Films with (010) faces that contain arsenic and their electron affinity and band gap

The electron affinity and band gap of 11 films with (010) faces that contain arsenic follow. They were calculated with VASP, using PBEsol.

```
crystal             crystal structure    film  electron affinity (eV)  band gap (eV)
AlIn2As2P(010)                   Imm2   6.2 Å                   4.611           0.45
AlIn5As6(010)                      Cm  19.2 Å                   4.387           0.53
GaIn2As3(010)                      Cc  12.6 Å                   4.227           0.67
AlGa2SbAs2(010)                  Imm2   8.3 Å                   4.102           0.70
Al5InAs6(010)                      Cm  18.3 Å                   4.415           0.85
Al2GaIn3As3P3(010)                 Cm  18.4 Å                   4.196           1.00
As2Te2S(010)                       Cm   3.9 Å                   4.145           1.23
GaIn2SbAs2(010)                    Cm   4.3 Å                   3.741           1.27
Ga3InAs2P2(010)                    Cm   4.0 Å                   3.723           1.62
Al2In3As4N(010)                   R3m   4.0 Å                   3.776           1.63
AlGa2AsP2(010)                   Imm2   3.9 Å                   3.671           1.82
```

- The electron affinity ranges from 3.671 eV for AlGa2AsP2(010) to 4.611 eV for AlIn2As2P(010).
- As a rule, the electron affinity is smaller where the band gap is larger. The rule is not strict.
- An exception: Al5InAs6(010) has a larger band gap than GaIn2As3(010) (0.85 eV against 0.67 eV). Its electron affinity is larger all the same (4.415 eV against 4.227 eV).
- Split the table. The 6 crystals that contain gallium average 3.943 eV in electron affinity. The others average 4.267 eV.